This table gives calculated density, mean nearest-neighbour distance, Young's modulus and elastic constant C44 for 11 crystals with the rock-salt structure that contain carbon. All values come from MACE-MPA-0 calculations that we run in MACE.

```
crystal,density (g/cm³),mean nearest-neighbour distance (Å),Young's modulus (GPa),C44 (GPa)
ScC,3.68,2.3418,137,34
ThC,10.63,2.6712,168,64
CrC,6.56,2.0087,334,107
GeC,6.36,2.2270,247,125
NbC,7.64,2.2511,450,141
VC,5.82,2.0789,498,158
TiC,4.89,2.1662,490,179
TaC,14.35,2.2349,541,182
ZrC,6.48,2.3646,460,188
HfC,12.58,2.3253,497,201
SiC,3.90,2.0446,458,232
```

Most crystals follow one pattern here: the higher the Young's modulus, the higher the elastic constant C44. The trend breaks for VC and SiC. Although the Young's modulus of VC is higher (498 GPa, compared with 458 GPa for SiC), the elastic constant C44 of VC is lower (158 GPa, compared with 232 GPa).

The elastic constant C44 ranges from 34 GPa for ScC up to 232 GPa for SiC. The elastic constant C44 does not move steadily in either direction through the series VC 158 GPa, NbC 141 GPa, TaC 182 GPa, in which one element moves down its group.